## Calculated band gaps of crystals that contain lutetium

This table gives calculated band gaps for 9 crystals that contain lutetium. The method is rSCAN, and the calculations were done in VASP 6.6.1. The structures come from an earlier relaxation with PBE. No calculation lies behind the mean atomic mass. It follows directly from the formula.

| crystal | structure | mean atomic mass (u) | band gap (eV) |
|---|---|---|---|
| LuMn2Sb2 | P-3m1 | 105.67 | 0.00 |
| Lu2ZrS2N2 | P-6m2 | 76.19 | 1.21 |
| LuInO3 | I4/mcm | 67.56 | 2.11 |
| LuNbO4 | P-4m2 | 55.31 | 2.14 |
| Lu2MgO4 | I4/mmm | 62.61 | 3.87 |
| La2LuYO6 | P3m1 | 63.77 | 3.89 |
| LuAlO3 | I4/mcm | 49.99 | 4.57 |
| LuYO3 | P3m1 | 62.37 | 4.66 |
| LuAlO3 | R3c | 49.99 | 5.93 |

- The band gap is largest for LuAlO3 (R3c), at 5.93 eV, and smallest for LuMn2Sb2, at 0.00 eV.
- The band gap mostly runs against the mean atomic mass. A higher mean atomic mass usually comes with a smaller band gap.
- Not every crystal fits. La2LuYO6 has the higher mean atomic mass (63.77 u, against 55.31 u for LuNbO4) but the larger band gap (3.89 eV, against 2.14 eV).